The table below lists the net spin moment per atom, mean nearest-neighbour distance and formation energy of 10 crystals that contain oxygen, all calculated with PBE in VASP.

```
crystal           structure  net moment per atom (μB)  mean nearest-neighbour distance (Å)  formation energy (eV/atom)
FeRuBi2O6              C2/m                      0.52                                2.037                      -0.943
NaLiNi2O4              C2/m                      0.25                                1.987                      -1.200
NaLuVO4                I4mm                      0.12                                1.974                      -2.603
BiFeO3     cubic perovskite                      0.58                                2.089                      -1.059
MgRuO3                 C2/c                      0.40                                1.963                      -1.563
MgCu2O4              spinel                      0.56                                1.993                      -1.026
HfTi2NbO8              C2/m                      0.07                                2.007                      -3.035
Hf3VO8                   Cm                      0.08                                1.940                      -3.220
SrFeCO2              P4/mmm                      0.34                                2.085                      -0.804
CoNi2WO6                 R3                      0.30                                1.963                      -1.232
```

Of the crystals listed, BiFeO3 has the largest net spin moment per atom (0.58 μB), while the smallest net spin moment per atom belongs to HfTi2NbO8 (0.07 μB). The net spin moment per atom and the formation energy broadly rise together. Where the net spin moment per atom is larger, the formation energy is usually higher too.

A counterexample is provided by BiFeO3, whose net spin moment per atom of 0.58 μB is larger than the 0.34 μB of SrFeCO2, while its formation energy of -1.059 eV/atom is lower than that of SrFeCO2, which is -0.804 eV/atom. MgRuO3 and NaLiNi2O4 also go against the tendency. Although the net spin moment per atom of MgRuO3 is larger (0.40 μB compared with 0.25 μB for NaLiNi2O4), its formation energy of -1.563 eV/atom is lower than the -1.200 eV/atom found for NaLiNi2O4.